For 17 crystals that contain zinc, the elastic constant C33, formation energy and longitudinal speed of sound were calculated with PBE using VASP, and the results are given below. The column for mean atomic mass was derived from the chemical formula, not calculated.

```
crystal             C33 (GPa)  mean atomic mass (u)  formation energy (eV/atom)  longitudinal speed of sound (km/s)
Zn3Si2GeN6 (P31m)         346                 34.08                     -0.3074                               7.317
ZnBeS2 (P-4m2)            127                 34.63                     -0.8963                               6.506
BaZn2B2 (I4/mmm)           93                 57.94                      0.3783                               4.355
Zn2SeS (P3m1)             123                 60.45                     -0.7413                               4.704
MgZn2HgS4 (P3m1)          114                 60.49                     -0.7585                               4.491
Zn4TeSeS2 (P-4m2)          79                 66.53                     -0.6530                               4.476
ZnHgS2 (R3m)              110                 82.52                     -0.4254                               3.853
ZnCd3Se3S (R3m)            83                 83.95                     -0.6383                               3.788
Zn2CdHg3S6 (P3m1)         102                 86.44                     -0.4011                               3.703
Mg3Zn2CdTe6 (P3m1)         66                 90.14                     -0.6516                               3.522
Zn4Te3Se (P3m1)            92                 90.41                     -0.5011                               3.771
ZnCd2TeSe2 (P3m1)          77                 95.96                     -0.5760                               3.542
ZnCd2Te2S (P3m1)           79                 96.24                     -0.4244                               3.240
MgZnCd2Te4 (I-4)           50                103.11                     -0.5585                               3.350
ZnHgSe2 (P3m1)             91                105.98                     -0.4235                               3.303
ZnCdTe2 (P3m1)             76                108.25                     -0.4363                               3.302
ZnPt (P4/mmm)             211                130.23                     -0.5497                               4.204
```

Crystals with a higher longitudinal speed of sound mostly had a higher elastic constant C33 as well. Zn4TeSeS2 and Zn2CdHg3S6 did not follow this tendency. Zn4TeSeS2 had the higher longitudinal speed of sound of the two (4.476 km/s against 3.703 km/s), but its elastic constant C33 of 79 GPa was lower than the 102 GPa of Zn2CdHg3S6. The calculated elastic constant C33 was highest for Zn3Si2GeN6 (346 GPa) and lowest for MgZnCd2Te4 (50 GPa). Averaged over the 7 crystals that contain tellurium, the elastic constant C33 was 74 GPa. For the remaining crystals the mean was 140 GPa.